All 8 point defects in crystals that contain copper in the table were run through VASP with r2SCAN to obtain their density of states near the Fermi level and maximum shift of a host atom.

```
crystal	crystal structure	defect	DOS within 0.4 eV of the Fermi level (states/eV per atom)	max. shift of a host atom (Å)
Al3CuRu	I4mm	O interstitial, cell of 26 atoms	0.24	0.54
MgAl2Cu	Cmcm	H interstitial, cell of 33 atoms	0.24	0.15
Ga2Cu	P4/mmm	Cu-on-Ga antisite, cell of 24 atoms	0.27	0.14
Cu3Ag	Cu3Au type	Ag vacancy, cell of 31 atoms	0.29	0.08
Mg3CdCu8	P-4m2	Cu vacancy (site 1 of 2), cell of 23 atoms	0.35	0.05
MgCuSn	half-Heusler	Mg vacancy, cell of 23 atoms	0.37	0.04
TiNbAl5Cu	P4/mmm	Al-on-Ti antisite, cell of 32 atoms	0.49	0.06
Cu7Ir	P4/mmm	Cu vacancy (site 3 of 4), cell of 31 atoms	0.56	0.04
```

Crystals with a higher density of states near the Fermi level tend to have a smaller maximum shift of a host atom, though not in every case. Not every pair follows the tendency. The density of states near the Fermi level of the Al-on-Ti antisite in TiNbAl5Cu is higher than that of the Cu vacancy in Mg3CdCu8 (0.49 states/eV per atom versus 0.35 states/eV per atom), while its maximum shift of a host atom of 0.06 Å is larger than the 0.05 Å of the Cu vacancy in Mg3CdCu8.